Computed values: density and lattice parameter a of crystals of space group P3m1 that contain nitrogen

Below you will find 14 crystals of space group P3m1 that contain nitrogen. Their density and lattice parameter a were calculated with optB88-vdW, and CP2K 2026.2 was the program used.

```
crystal    density (g/cm³)  a (Å)
AlInSb2N4              5.5   3.40
TaWCN                 15.1   2.92
Ga5BSb2N4              5.7   3.30
GaInN2                 6.3   3.41
In2PN                  5.4   3.89
GaBN2                  5.1   2.91
ScAlN2                 3.3   3.32
ZrTaN2                 8.7   3.31
AlGaAsN                4.5   3.64
ScGaN2                 4.5   3.39
Ga5BP2N4               5.0   3.32
GaIn5As5N              5.3   4.24
ScInN2                 5.1   3.56
TaVN2                  9.4   3.54
```

Comparing density and lattice parameter a in this table, no clear relation between the two appears. Here is a series in which only one element moves down its group: ScAlN2 3.32 Å, ScGaN2 3.39 Å, ScInN2 3.56 Å. The lattice parameter a grows with each step.